Below are 9 crystals of three elements. The columns give their band gaps. These values come from HSE03 calculations in VASP. The crystal structures were relaxed beforehand with r2SCAN+D3(BJ). The mean atomic mass is not a calculated result. It follows from the formula.

\begin{tabular}{lrr}
\hline
crystal & band gap (eV) & mean atomic mass (u) \\
\hline
AlB7N8 (Pmm2) & 3.88 & 13 \\
Cu2WS4 (I-42m) & 2.11 & 63 \\
WMo3S8 (Imm2) & 1.28 & 61 \\
W2TeS3 (Pmc2\_1) & 1.21 & 99 \\
HfTiS4 (P2/m) & 0.91 & 59 \\
Au5HCl4 (I4/mmm) & 0.67 & 113 \\
Au5HI4 (I4/mmm) & 0.62 & 149 \\
Bi3SbTe6 (R3m) & 0.55 & 151 \\
AlB7Sb8 (Pmm2) & 0.30 & 67 \\
\hline
\end{tabular}

The mean atomic mass mostly falls as the band gap grows. A few crystals may break this pattern. Cu2WS4 and HfTiS4 go against this tendency. Cu2WS4 has the larger band gap, 2.11 eV against 0.91 eV. Yet its mean atomic mass is higher, 63 u against 59 u. The band gap ranges from 0.30 eV to 3.88 eV. The low end is AlB7Sb8. The high end is AlB7N8.